Comparing densities of states near the Fermi level among crystals of space group Pmm2

The table below lists the calculated densities of states near the Fermi level of 7 crystals of space group Pmm2, obtained with PBEsol in PySCF. The mean atomic mass is included for reference. It follows from the formula and is not an outcome of the calculations.

```
crystal     mean atomic mass (u)  DOS within 0.2 eV of the Fermi level (states/eV per atom)
ZrSi3Ge4                   58.25                                                       0.20
Ag3Sb                     111.34                                                       0.27
In2Sb2As3P                 91.11                                                       0.29
GeSn2C                     80.52                                                       0.29
Al2InAuP4                  61.21                                                       0.35
Al5Cu2IrRu                 61.70                                                       0.65
Al5Ag2IrRu                 71.55                                                       0.67
```

At one end of the range sits Al5Ag2IrRu, with a density of states near the Fermi level of 0.67 states/eV per atom. At the other end is ZrSi3Ge4, with 0.20 states/eV per atom. For these crystals, the mean atomic mass and the density of states near the Fermi level appear to vary independently of each other. Although Al2InAuP4 and Al5Cu2IrRu are almost identical in mean atomic mass (61.21 u versus 61.70 u), they differ noticeably in density of states near the Fermi level (0.35 states/eV per atom versus 0.65 states/eV per atom).